We computed the mean nearest-neighbour distance and minimum optical phonon frequency of 14 crystals that contain lanthanum with PET-OMat-S in UPET. The values are listed below. Unlike the other columns, the mean atomic mass does not come from the calculations but simply from the formula.

```json
[
  {"crystal": "LaCu2Si (R-3m)", "mean nearest-neighbour distance (Å)": 2.5900, "min. optical phonon at Γ (cm⁻¹)": 105.90, "mean atomic mass (u)": 73.52},
  {"crystal": "LaTaO4 (P2/c)", "mean nearest-neighbour distance (Å)": 2.0166, "min. optical phonon at Γ (cm⁻¹)": 96.78, "mean atomic mass (u)": 63.98},
  {"crystal": "La2Ni5Cu5 (Amm2)", "mean nearest-neighbour distance (Å)": 2.5455, "min. optical phonon at Γ (cm⁻¹)": 74.29, "mean atomic mass (u)": 74.08},
  {"crystal": "La2Ga4FeNi (Amm2)", "mean nearest-neighbour distance (Å)": 2.6464, "min. optical phonon at Γ (cm⁻¹)": 59.92, "mean atomic mass (u)": 83.91},
  {"crystal": "Li2La2GaSi2 (Cmc2_1)", "mean nearest-neighbour distance (Å)": 2.7498, "min. optical phonon at Γ (cm⁻¹)": 58.62, "mean atomic mass (u)": 59.66},
  {"crystal": "La2Pb (P6_3/mmc)", "mean nearest-neighbour distance (Å)": 3.3729, "min. optical phonon at Γ (cm⁻¹)": 50.86, "mean atomic mass (u)": 161.67},
  {"crystal": "La2AgAuSb4 (P-4m2)", "mean nearest-neighbour distance (Å)": 3.0555, "min. optical phonon at Γ (cm⁻¹)": 41.20, "mean atomic mass (u)": 133.71},
  {"crystal": "La3Tl (Cu3Au type)", "mean nearest-neighbour distance (Å)": 3.5922, "min. optical phonon at Γ (cm⁻¹)": 31.24, "mean atomic mass (u)": 155.28},
  {"crystal": "NaLaAsI (P4/mmm)", "mean nearest-neighbour distance (Å)": 3.0946, "min. optical phonon at Γ (cm⁻¹)": -28.07, "mean atomic mass (u)": 90.93},
  {"crystal": "LaNi2SiBi (I4mm)", "mean nearest-neighbour distance (Å)": 2.5350, "min. optical phonon at Γ (cm⁻¹)": -35.42, "mean atomic mass (u)": 98.67},
  {"crystal": "La2ScAlO6 (P4/mmm)", "mean nearest-neighbour distance (Å)": 2.0883, "min. optical phonon at Γ (cm⁻¹)": -109.48, "mean atomic mass (u)": 44.58},
  {"crystal": "LaRu2BiO6 (P4/mmm)", "mean nearest-neighbour distance (Å)": 2.1511, "min. optical phonon at Γ (cm⁻¹)": -267.90, "mean atomic mass (u)": 64.60},
  {"crystal": "La2MnFeO6 (R-3)", "mean nearest-neighbour distance (Å)": 2.0946, "min. optical phonon at Γ (cm⁻¹)": -371.67, "mean atomic mass (u)": 48.46},
  {"crystal": "LaAl7N8 (P4/mmm)", "mean nearest-neighbour distance (Å)": 1.9619, "min. optical phonon at Γ (cm⁻¹)": -528.75, "mean atomic mass (u)": 27.49}
]
```

Of all entries, La3Tl shows the largest mean nearest-neighbour distance, at 3.5922 Å, while LaAl7N8 shows the smallest mean nearest-neighbour distance, at 1.9619 Å. Looking down the table, one sees that the mean atomic mass mostly follows the mean nearest-neighbour distance: crystals with a larger mean nearest-neighbour distance usually have a higher mean atomic mass. A comparison of Li2La2GaSi2 with LaNi2SiBi runs against this tendency: Li2La2GaSi2 has a larger mean nearest-neighbour distance (2.7498 Å against 2.5350 Å), and yet its mean atomic mass, 59.66 u, is lower than the 98.67 u of LaNi2SiBi.

In the table above, negative phonon frequencies are used to denote imaginary frequencies. An imaginary frequency means that the structure is not stable in this form.